**Computed mean nearest-neighbour distance and longitudinal speed of sound for a set of crystals of space group P4/nmm**

We calculated the mean nearest-neighbour distance and longitudinal speed of sound of 6 crystals of space group P4/nmm with PBE in SIESTA. The results are collected in the table below.

```
crystal  mean nearest-neighbour distance (Å)  longitudinal speed of sound (km/s)
NaHgP                                   2.81                               3.104
LaZnPO                                  2.45                               4.551
NaZnP                                   2.67                               4.806
ZrAl2Cu                                 2.74                               5.970
FeAgAs                                  2.47                               4.444
HfSiS                                   2.61                               5.774
```

For these crystals, the mean nearest-neighbour distance and the longitudinal speed of sound are not related in any obvious way. Among these crystals, the mean nearest-neighbour distance ranges from 2.45 Å for LaZnPO to 2.81 Å for NaHgP.